## Calculated formation energy, volume per atom and density: crystals that contain carbon

Here you find 14 crystals that contain carbon. For each of them, the formation energy, volume per atom and density were calculated with AM05 in SIESTA, and the table shows the results.

| crystal | formation energy (eV/atom) | volume per atom (Å³) | density (g/cm³) |
|---|---|---|---|
| GeSnC12 (R3m) | 0.86 | 7.8 | 5.1 |
| Ti3V3Si2C4 (P3m1) | -0.78 | 11.0 | 5.1 |
| HfTaC2 (P4/mmm) | -0.88 | 11.5 | 13.9 |
| Hf5C5O2 (C2/m) | -1.32 | 11.9 | 11.5 |
| Zn2C (Pnnm) | 0.66 | 12.1 | 6.5 |
| TaNbCS (Imm2) | -0.75 | 13.1 | 10.0 |
| Si6Ge3SnC4 (R3m) | 0.17 | 14.6 | 4.5 |
| Si6Ge3PbC4 (R3m) | 0.18 | 14.9 | 5.1 |
| Si5Ge2C3 (R3m) | 0.83 | 15.4 | 3.5 |
| In2Au2C3 (R3m) | 1.43 | 16.6 | 9.4 |
| Na6CS (R-3m) | 0.24 | 19.9 | 1.9 |
| Si8GeSn6C (Cm) | 0.30 | 24.0 | 4.4 |
| Na6TeC (R-3m) | 0.24 | 27.4 | 2.1 |
| K6SeC (P-6m2) | 0.23 | 34.8 | 1.9 |

As a tendency, a crystal with a higher density has a smaller volume per atom. Not every pair fits. Take TaNbCS (density 10.0 g/cm³, volume per atom 13.1 Å³) and GeSnC12 (density 5.1 g/cm³, volume per atom 7.8 Å³): TaNbCS has the higher density, yet its volume per atom is larger. TaNbCS is denser than GeSnC12 although it has the larger volume per atom. The reason is that its atoms are heavier on average, 79.48 u against 23.96 u, and density is the mean atomic mass divided by the volume per atom.